The table lists effective electron mass, effective hole mass and minimum direct gap for 10 crystals that contain selenium, calculated with PBEsol in GPAW. The geometries of the crystals come from an earlier relaxation with PBE+D3(BJ). It should be kept in mind that these calculations say nothing about whether each crystal can actually be made. Some of them are known only on paper.

| crystal | electron mass (mₑ) | hole mass (mₑ) | minimum direct gap (eV) |
|---|---|---|---|
| AlGaSeS (P3m1) | 0.519 | 0.39 | 1.6 |
| MoTeSe (R3m) | 0.526 | 1.06 | 1.4 |
| Mo2TeSe2S (P3m1) | 0.568 | 1.01 | 1.4 |
| Mo2SeS3 (P3m1) | 0.556 | 0.78 | 1.3 |
| WMo3SeS7 (P3m1) | 0.655 | 0.94 | 1.2 |
| Sn3SeS5 (P3m1) | 0.353 | 0.54 | 1.1 |
| Ga3InSe3S (P3m1) | 0.110 | 0.21 | 0.6 |
| WMoTe2Se2 (P-6m2) | 0.700 | 0.58 | 0.6 |
| GaInSe2 (P-6m2) | 0.075 | 0.14 | 0.4 |
| Ga4TeSe3 (P3m1) | 0.074 | 0.12 | 0.4 |

As a rule, though not without exceptions, the effective hole mass is larger for crystals whose minimum direct gap is larger. A departure from this pattern is seen for AlGaSeS and WMo3SeS7. Their minimum direct gaps are 1.6 eV and 1.2 eV, so AlGaSeS has the larger minimum direct gap, but the effective hole masses are 0.39 mₑ and 0.94 mₑ, so the effective hole mass of AlGaSeS is smaller. Averaged over the 6 crystals that contain sulfur, the minimum direct gap is 1.2 eV, while the remaining crystals average 0.7 eV.